## Crystals of space group Cmmm: formation energy, mean nearest-neighbour distance and density

All values in the table below are results of calculations with PBEsol in VASP. They give the formation energy, mean nearest-neighbour distance and density of 11 crystals of space group Cmmm.

| crystal | formation energy (eV/atom) | mean nearest-neighbour distance (Å) | density (g/cm³) |
|---|---|---|---|
| V4AlGaB4 | -0.60 | 2.04 | 5.7 |
| ZnCd3O4 | -1.11 | 2.22 | 7.9 |
| YSc7N8 | -2.04 | 2.23 | 4.6 |
| Ni3PtSi8 | -0.44 | 2.35 | 6.0 |
| TiNi2IrSi8 | -0.39 | 2.36 | 5.7 |
| Al4Ni3Ag | -0.51 | 2.52 | 6.4 |
| Al3Cu2Ir | -0.47 | 2.55 | 8.5 |
| TaAsSe4 | -0.24 | 2.56 | 6.6 |
| AlAu | -0.32 | 2.65 | 11.3 |
| TaW4Mo3 | -0.04 | 2.72 | 15.8 |
| MnAu3 | 0.05 | 2.82 | 16.3 |

The density ranges from 4.6 g/cm³ for YSc7N8 to 16.3 g/cm³ for MnAu3. A higher density goes, as a rule, with a larger mean nearest-neighbour distance. A counterexample is provided by ZnCd3O4 and TiNi2IrSi8. The density is 7.9 g/cm³ for ZnCd3O4 and 5.7 g/cm³ for TiNi2IrSi8, so that of ZnCd3O4 is higher. The mean nearest-neighbour distance is 2.22 Å for ZnCd3O4 and 2.36 Å for TiNi2IrSi8, so that of ZnCd3O4 is smaller.